### Crystals of space group Amm2: volume per atom, minimum direct gap, effective electron mass and density

The table gives volume per atom, minimum direct gap, effective electron mass and density for 9 crystals of space group Amm2, calculated with r2SCAN+rVV10 in the unnamed plane-wave code.

| crystal | volume per atom (Å³) | minimum direct gap (eV) | electron mass (mₑ) | density (g/cm³) |
|---|---|---|---|---|
| GaB2PN2 | 13.1 | 1.3 | 0.4 | 3.19 |
| Ga4As3P | 21.9 | 1.3 | 0.1 | 5.07 |
| Ba2TiPbO6 | 14.4 | 1.7 | 0.4 | 7.22 |
| TaPb2BiO6 | 16.4 | 2.1 | 0.5 | 9.12 |
| NbPb2BiO6 | 16.5 | 2.1 | 0.6 | 8.17 |
| Li12Ga4SO11 | 10.6 | 2.3 | 0.5 | 3.19 |
| Nb6PbO16 | 12.9 | 2.7 | 0.6 | 5.71 |
| YTaPb2O6 | 15.3 | 3.5 | 0.4 | 8.44 |
| Sr2NbBiO6 | 22.4 | 3.7 | 0.8 | 4.25 |

A larger minimum direct gap tends to go with a larger effective electron mass, though not without exceptions. YTaPb2O6 and NbPb2BiO6 go against this tendency. The minimum direct gap of YTaPb2O6 is 3.5 eV and that of NbPb2BiO6 is 2.1 eV, but the effective electron mass of YTaPb2O6, 0.4 mₑ, is smaller than that of NbPb2BiO6, 0.6 mₑ. For the 3 crystals that contain gallium, the minimum direct gap averages 1.6 eV. The remaining crystals average 2.6 eV.